The table lists the product of resistivity and mean free path, Young's modulus, density and maximum zone-centre phonon frequency without LO shift of 12 crystals that contain nickel, calculated with PBE in VASP.

```
crystal             resistivity × mean free path (×10⁻¹⁶ Ω m²)  Young's modulus (GPa)  density (g/cm³)  max. phonon at Γ, no LO shift (cm⁻¹)
In3Ni (P4/mmm)                                           9.912                     29            7.773                                 140.8
NiPt3 (Cu3Au type)                                       4.495                    223           18.364                                 199.4
NiW3 (Cu3Au type)                                        6.650                    222           17.020                                 218.2
Ni3Pt (Cu3Au type)                                       5.021                    238           12.625                                 246.6
TaNi2Ru (P4/mmm)                                         9.818                    289           12.545                                 251.9
FeCoNi2 (Pmm2)                                           7.571                    211            8.679                                 277.0
FeNi (P4/mmm)                                            7.227                    229            8.428                                 285.5
AlNiWMo (F-43m)                                         10.001                    130           10.508                                 293.1
AlNiCu2 (F-43m)                                          6.843                    102            7.294                                 296.8
Al3NiCu (P3m1)                                          14.574                    198            4.690                                 372.8
CdNi3C (Pm-3m)                                          12.110                    169            8.634                                 507.3
MgNi3C (Pm-3m)                                          11.484                    157            6.329                                 567.8
```

Crystals with a larger product of resistivity and mean free path generally have a lower density, though not without exception. Compare AlNiWMo and AlNiCu2: the product of resistivity and mean free path is larger for AlNiWMo (10.001 ×10⁻¹⁶ Ω m² as opposed to 6.843 ×10⁻¹⁶ Ω m²), yet the density of AlNiWMo is higher, at 10.508 g/cm³ against 7.294 g/cm³. The largest product of resistivity and mean free path here belongs to Al3NiCu (14.574 ×10⁻¹⁶ Ω m²), and the smallest to NiPt3 (4.495 ×10⁻¹⁶ Ω m²).